### The density, Young's modulus and bulk modulus of crystals that contain sulfur

We calculated the density, Young's modulus and bulk modulus of 8 crystals that contain sulfur with SevenNet-l3i5 in SevenNet. The table reports the results.

```
crystal      structure  density (g/cm³)  Young's modulus (GPa)  bulk modulus (GPa)
CuInS2        P6_3/mmc             4.23                   35.4               53.88
Ni2SbPS2          P2_1             5.78                   82.1               82.85
LiTi2SbS6           R3             3.45                   48.6               49.65
Ni3Cu3Se5S        P3m1             5.95                   19.6               74.04
Mg3ZnSe3S       P4/mmm             4.26                   89.7               68.90
Zn3Cd2Te2S3        R3m             4.88                   43.4               49.34
Mg6Te4SeS           P3             3.41                   37.3               35.27
Li2S          P6_3/mmc             1.78                   31.4               40.66
```

Crystals with a higher bulk modulus tend to have a higher density as well. Compare CuInS2 with Zn3Cd2Te2S3. The bulk modulus is 53.88 GPa for CuInS2 and 49.34 GPa for Zn3Cd2Te2S3. The density, however, is 4.23 g/cm³ for CuInS2 and 4.88 g/cm³ for Zn3Cd2Te2S3, so it is lower for CuInS2. Of all crystals in the table, Ni3Cu3Se5S has the highest density, at 5.95 g/cm³. The lowest density belongs to Li2S, at 1.78 g/cm³.